**Values of net spin moment per atom and band gap on the k-point mesh in crystals of three elements**

Calculated net spin moment per atom and band gap on the k-point mesh (method r2SCAN, code VASP 6.6.1) are tabulated for 11 crystals of three elements. Before these calculations, all structures were relaxed with PBE+U. Zero stands for any gap under 0.1 eV.

```
crystal    structure  net moment per atom (μB)  gap on the k-point mesh (eV)
La4Fe3O10     I4/mmm                      0.26                          0.00
Ca2FeF6         Cmce                      0.00                          1.13
Cs3V2F9     P6_3/mmc                      0.29                          0.93
K2Co3O4         C2/c                      0.00                          0.97
LuCo7O12        Immm                      0.10                          0.66
LuNiF6      P4_2/mcm                      0.38                          0.54
MnGa4O7         Cmcm                      0.42                          0.81
MgCo2O4       spinel                      0.00                          1.77
VRhO3            R3c                      0.40                          0.43
LuFeO3            Cc                      0.00                          0.79
MnSeO5          C2/c                      0.43                          0.00
```

Of the entries, 3 contain cobalt. Their mean net spin moment per atom is 0.03 μB, compared with 0.27 μB for the remainder. Crystals with a larger band gap on the k-point mesh tend to have a smaller net spin moment per atom. MnGa4O7 and La4Fe3O10 do not follow this: MnGa4O7 has the larger band gap on the k-point mesh (0.81 eV against 0.00 eV), but its net spin moment per atom is larger (0.42 μB against 0.26 μB).